### Maximum shift of a host atom and defect formation energy across nitrogen interstitials

Using UPET with PET-OMat-S, we calculated the maximum shift of a host atom and defect formation energy of 11 nitrogen interstitials. The table summarises these values.

| crystal | crystal structure | defect | max. shift of a host atom (Å) | defect formation energy (eV) |
|---|---|---|---|---|
| FeIr3 | Cu3Au type | N interstitial, cell of 33 atoms | 0.124 | 1.982 |
| NbWMoSi6 | Imm2 | N interstitial, cell of 28 atoms | 0.261 | 2.075 |
| MnB2 | P6/mmm | N interstitial, cell of 25 atoms | 0.283 | 4.439 |
| NbSi2 | P6_222 | N interstitial, cell of 28 atoms | 0.327 | 1.887 |
| FeSi2 | P4/mmm | N interstitial, cell of 25 atoms | 0.350 | 1.304 |
| Nb | I4/mmm | N interstitial, +1.5% biaxial strain in the (001) plane, cell of 33 atoms | 0.394 | -2.249 |
| YbC6 | P6_3/mmc | N interstitial, cell of 57 atoms | 0.449 | -0.533 |
| YScN2 | P3m1 | N interstitial, cell of 37 atoms | 0.587 | 2.534 |
| IrSi2 | fluorite | N interstitial, cell of 49 atoms | 0.602 | 1.453 |
| ScN | rock salt | N interstitial, cell of 55 atoms | 0.621 | 7.551 |
| Si | Ia-3 | N interstitial, cell of 33 atoms | 0.784 | -0.093 |

The highest defect formation energy in the table belongs to the N interstitial in ScN (7.551 eV). The lowest defect formation energy belongs to the N interstitial in Nb (-2.249 eV). The maximum shift of a host atom does not follow the defect formation energy in any clear way across this table.

The defects are neutral, and their energies refer to atoms exchanged with the pure elements.